## Basal-plane product of resistivity and mean free path and elastic constant C11 of crystals that contain titanium

For 17 crystals that contain titanium the basal-plane product of resistivity and mean free path and elastic constant C11 were computed with PBEsol, using VASP, and the results are listed below.

```
crystal            basal-plane product of resistivity and mean free path (×10⁻¹⁶ Ω m²)  C11 (GPa)
Ti2In (P6_3/mmc)                                                                 16.68        197
TiMo2CN2 (P-6m2)                                                                 14.02        634
Ti2InW (P4/mmm)                                                                  13.27        247
Ti2Zn (P6_3/mmc)                                                                 12.13        188
Hf2TiC3 (P-3m1)                                                                  26.26        498
HfTiGe (P4/nmm)                                                                  11.90        143
TiFe (CsCl type)                                                                 19.25        418
HfTiSi (P4/nmm)                                                                  10.08        188
Ti2TaC2N (P-3m1)                                                                  8.25        580
Hf2TiN3 (I4/mmm)                                                                  6.14        528
Ti2MoCN2 (I4/mmm)                                                                 5.53        580
TiMo3 (P4/mmm)                                                                    6.20        405
TiTaW2 (P4/mmm)                                                                   4.79        327
Ti2NbCN2 (I4/mmm)                                                                 6.55        563
TiCuW (P4/nmm)                                                                    9.62        319
TiTaW2 (P4mm)                                                                     5.17        340
TiIr3 (I4/mmm)                                                                    8.90        496
```

The elastic constant C11 is highest for TiMo2CN2, with 634 GPa, and lowest for HfTiGe, with 143 GPa. Comparing the elastic constant C11 with the basal-plane product of resistivity and mean free path across the table, no obvious trend shows up. The 5 crystals that contain nitrogen have a mean elastic constant C11 of 577 GPa, while the rest average 314 GPa. Hf2TiC3 and TiIr3 almost match in elastic constant C11 (498 GPa, 496 GPa), and still the basal-plane product of resistivity and mean free path separates them clearly (26.26 ×10⁻¹⁶ Ω m², 8.90 ×10⁻¹⁶ Ω m²).

Some of these crystals exist only on paper, and calculations like these do not show whether all of them can be made.